I ran r2SCAN calculations in the unnamed plane-wave code for 6 crystals that contain indium, and the table gives their density of states near the Fermi level and maximum atomic spin moment. I took the structures from an earlier relaxation with PBE. I did not calculate the mean atomic mass. It comes directly from the chemical formula.

```
crystal              mean atomic mass (u)  DOS within 0.2 eV of the Fermi level (states/eV per atom)  max. spin moment of an atom (μB)
GaInFeO4 (R3m)                       43.5                                                      0.265                             3.482
InCo2Sb (P2_1)                       88.6                                                      0.401                             1.337
Mn2In2N3Cl3 (P-6m2)                  48.8                                                      0.129                             3.800
VInO3 (R32)                          42.8                                                      0.136                             1.557
GaInCuO4 (R3m)                       44.6                                                      0.151                             0.690
MnGaInO4 (R3m)                       43.4                                                      0.062                             4.008
```

The maximum atomic spin moment and the density of states near the Fermi level tend to move in opposite directions in this set. Against this trend, GaInFeO4 has a density of states near the Fermi level of 0.265 states/eV per atom, which is higher than the 0.136 states/eV per atom of VInO3, although its maximum atomic spin moment of 3.482 μB is larger than the 1.557 μB of VInO3.